Calculated mean nearest-neighbour distance and density of states near the Fermi level for crystals that contain gallium

The table below lists mean nearest-neighbour distance and density of states near the Fermi level for 18 crystals that contain gallium. All values are calculated, using PBE in GPAW.

```
crystal             mean nearest-neighbour distance (Å)  DOS within 0.2 eV of the Fermi level (states/eV per atom)
Zn2GaPt (F-43m)                                    2.69                                                       0.30
Lu3Ga5Ni (P-62m)                                   2.68                                                       0.27
Ti3V3GaGe (R3)                                     2.52                                                       1.74
Mn3GaFe3Bi (P-6m2)                                 2.54                                                       0.86
Zr3Ga2 (P4/mbm)                                    2.73                                                       1.12
Mn6GaInC2 (P4/mmm)                                 2.09                                                       0.73
MnGaNi2 (I4/mmm)                                   2.54                                                       0.46
GaInSbN (R3m)                                      2.23                                                       0.20
BaGa4Ag3 (P4/mmm)                                  2.82                                                       0.48
GaBSbP3 (P3m1)                                     2.22                                                       0.30
LuGaSn (Imma)                                      2.89                                                       0.52
MnGa (P4/mmm)                                      2.65                                                       0.47
Al2Ga (CdI2 type)                                  2.88                                                       0.37
Ga2AgAu (Heusler)                                  2.87                                                       0.36
GaBBi2 (P3m1)                                      2.50                                                       0.23
GaInSbP (P3m1)                                     2.59                                                       0.15
GaAuTeSe (P4/mmm)                                  2.83                                                       0.39
Ti2GaSi (Pmc2_1)                                   2.54                                                       0.69
```

The mean nearest-neighbour distance ranges from 2.09 Å for Mn6GaInC2 to 2.89 Å for LuGaSn. Density of states near the Fermi level and mean nearest-neighbour distance don't seem related here. Neither one tells you much about the other.